# Comparison of surface energy, mean nearest-neighbour distance, band gap and ionisation energy across films that contain aluminium

The table below lists the surface energy, mean nearest-neighbour distance, band gap and ionisation energy of 9 films that contain aluminium, as calculated with PBE in VASP.

```json
[
  {"crystal": "Al2GaInN4(010)", "crystal structure": "Cm", "film": "8.1 Å", "surface energy (J/m²)": 1.64, "mean nearest-neighbour distance (Å)": 1.902, "band gap (eV)": 1.36, "ionisation energy (eV)": 5.428},
  {"crystal": "Al2Ga2SiO8(001)", "crystal structure": "C2/m", "film": "7.5 Å", "surface energy (J/m²)": 1.33, "mean nearest-neighbour distance (Å)": 1.814, "band gap (eV)": 1.52, "ionisation energy (eV)": 6.622},
  {"crystal": "AlGa4P5(100)", "crystal structure": "Imm2", "film": "7.8 Å", "surface energy (J/m²)": 0.78, "mean nearest-neighbour distance (Å)": 2.354, "band gap (eV)": 1.35, "ionisation energy (eV)": 5.452},
  {"crystal": "Al3As2P(100)", "crystal structure": "I-4m2", "film": "8.0 Å", "surface energy (J/m²)": 0.75, "mean nearest-neighbour distance (Å)": 2.407, "band gap (eV)": 1.19, "ionisation energy (eV)": 5.438},
  {"crystal": "Al2Ga2AsP3(010)", "crystal structure": "Cm", "film": "9.8 Å", "surface energy (J/m²)": 0.67, "mean nearest-neighbour distance (Å)": 2.367, "band gap (eV)": 1.56, "ionisation energy (eV)": 5.508},
  {"crystal": "Al2SbAs(11-20)", "crystal structure": "P3m1", "film": "6.3 Å", "surface energy (J/m²)": 0.53, "mean nearest-neighbour distance (Å)": 2.515, "band gap (eV)": 0.59, "ionisation energy (eV)": 5.088},
  {"crystal": "AlInSbP(11-20)", "crystal structure": "P3m1", "film": "6.5 Å", "surface energy (J/m²)": 0.49, "mean nearest-neighbour distance (Å)": 2.483, "band gap (eV)": 0.81, "ionisation energy (eV)": 5.126},
  {"crystal": "Al2SeS(100)", "crystal structure": "Pmn2_1", "film": "3.7 Å", "surface energy (J/m²)": 0.43, "mean nearest-neighbour distance (Å)": 2.286, "band gap (eV)": 2.21, "ionisation energy (eV)": 5.619},
  {"crystal": "AlGaIn2Sb4(010)", "crystal structure": "Cm", "film": "6.8 Å", "surface energy (J/m²)": 0.43, "mean nearest-neighbour distance (Å)": 2.740, "band gap (eV)": 0.22, "ionisation energy (eV)": 4.683}
]
```

The largest band gap in the table is found for Al2SeS(100), at 2.21 eV, and the smallest band gap for AlGaIn2Sb4(010), at 0.22 eV. On the whole, a larger band gap is accompanied by a higher ionisation energy, though some exceptions occur. If Al2GaInN4(010) is compared with AlGa4P5(100), the tendency is seen to be reversed. The band gap of Al2GaInN4(010) (1.36 eV) is larger than that of AlGa4P5(100) (1.35 eV), whereas its ionisation energy (5.428 eV) is lower than that of AlGa4P5(100) (5.452 eV).